Change in volume per atom, substitution energy and distance to the site's neighbours in a set of gallium-doped crystals that contain carbon

We calculated the change in volume per atom, substitution energy and distance to the site's neighbours of 12 gallium-doped crystals that contain carbon with PET-MAD-S 1.6, using UPET. The table shows the results.

```
crystal    crystal structure                      defect  change in volume (%)  substitution energy (eV)  mean distance to neighbours (Å)
VSiC2                   P3m1  Ga-doped, cell of 32 atoms                  1.14                       1.4                           2.0012
TiSiC2                P6_3mc  Ga-doped, cell of 32 atoms                  0.95                       1.7                           2.0431
Si4SnC5                 P3m1  Ga-doped, cell of 40 atoms                  0.88                       1.6                           2.0238
TaSiC2                  P3m1  Ga-doped, cell of 48 atoms                  0.76                       1.0                           2.0444
Si4GeC3                 Pmm2  Ga-doped, cell of 32 atoms                  0.45                      -0.4                           2.0342
SiGe2C                 P-4m2  Ga-doped, cell of 32 atoms                  0.03                       0.1                           2.3692
SnGeSiC                  R3m  Ga-doped, cell of 32 atoms                 -0.07                       0.4                           2.3158
HfTa2AlC2              P-6m2  Ga-doped, cell of 36 atoms                 -0.12                       0.1                           3.0056
Ti2AlC              P6_3/mmc  Ga-doped, cell of 32 atoms                 -0.17                      -0.2                           2.9648
Si2GeSnC2               P3m1  Ga-doped, cell of 24 atoms                 -0.44                       0.1                           2.3281
SiSnC2                 I-42d  Ga-doped, cell of 32 atoms                 -1.31                      -0.4                           2.0932
SiSn2C                 P-4m2  Ga-doped, cell of 32 atoms                 -1.76                      -0.4                           2.2663
```

Crystals with a higher substitution energy mostly have a larger change in volume per atom as well. An exception is Ga-doped Si2GeSnC2, whose substitution energy of 0.1 eV is higher than that of Ga-doped Si4GeC3 (-0.4 eV), while its change in volume per atom, -0.44 %, is smaller than that of Ga-doped Si4GeC3, 0.45 %. The energies listed are for neutral defects, taking the pure elements as the source and sink of atoms.